## Computed maximum gap near the Fermi level and maximum atomic spin moment of selected point defects in crystals that contain oxygen

This table gives maximum gap near the Fermi level and maximum atomic spin moment for 6 point defects in crystals that contain oxygen. None of these values are measured. They come from LDA calculations carried out in FLEUR. We took the structures as relaxed with r2SCAN and did not relax them again.

```
crystal	crystal structure	defect	max. gap near the Fermi level (eV)	max. spin moment of an atom (μB)
Mg2ZnO3	P-6m2	25% Cu	0.217	0.60
SrTiO3	I4/mcm	16.7% N	0.771	0.46
Li2O	antifluorite	As-doped, cell of 48 atoms	2.802	0.41
In2O3	R-3c	25% Li	1.990	0.33
In2CdO4	spinel	25% Mg	1.305	0.12
CaWO4	I4_1/a	Ta-doped, cell of 24 atoms	3.895	0.11
```

Ta-doped CaWO4 has the largest maximum gap near the Fermi level in the table (3.895 eV), and Mg2ZnO3 with 25% Cu the smallest (0.217 eV). The maximum gap near the Fermi level and the maximum atomic spin moment tend to move in opposite directions here: a larger maximum gap near the Fermi level usually comes with a smaller maximum atomic spin moment. As-doped Li2O and In2CdO4 with 25% Mg go against this trend. As-doped Li2O has the larger maximum gap near the Fermi level of the two (2.802 eV against 1.305 eV), yet its maximum atomic spin moment (0.41 μB) is larger than that of In2CdO4 with 25% Mg (0.12 μB).